Here we look at 12 crystals that contain sulfur. Their maximum atomic spin moment and density, as listed below, are results of calculations with optB88-vdW, performed in SIESTA. The column of mean atomic masses requires no calculation of this kind, since it is determined by the formula alone. A word of caution is in order. Calculations like these do not reveal whether all of these crystals can be made, and some are known only on paper.

```
crystal     structure  max. spin moment of an atom (μB)  mean atomic mass (u)  density (g/cm³)
CrPS4            C2/m                              2.95                 35.20            2.848
FePS3            C2/m                              3.27                 36.60            3.091
CrS2            P-3m1                              2.32                 38.71            3.684
Ni2SCl2O         Pmm2                              0.33                 39.39            3.980
Ti2FeS4        spinel                              2.77                 39.97            3.649
VCrSe2S2         P3m1                              0.94                 54.17            4.781
Ni2SBr2O         Pmm2                              0.35                 54.21            4.906
MnCu3Se2S2       Cmm2                              2.41                 58.45            4.707
CoBiSO2          Pmm2                              1.86                 66.39            7.245
Mn2TeS          P-6m2                              4.07                 67.38            5.663
MnBiS3           C2/m                              2.79                 72.02            5.364
MnBi2S4          R-3m                              4.40                 85.88            5.925
```

The maximum atomic spin moment does not follow the mean atomic mass in any clear way here. If we separate the 3 crystals that contain oxygen from the rest, we find an average maximum atomic spin moment of 0.85 μB for this group and 2.88 μB for the remaining crystals.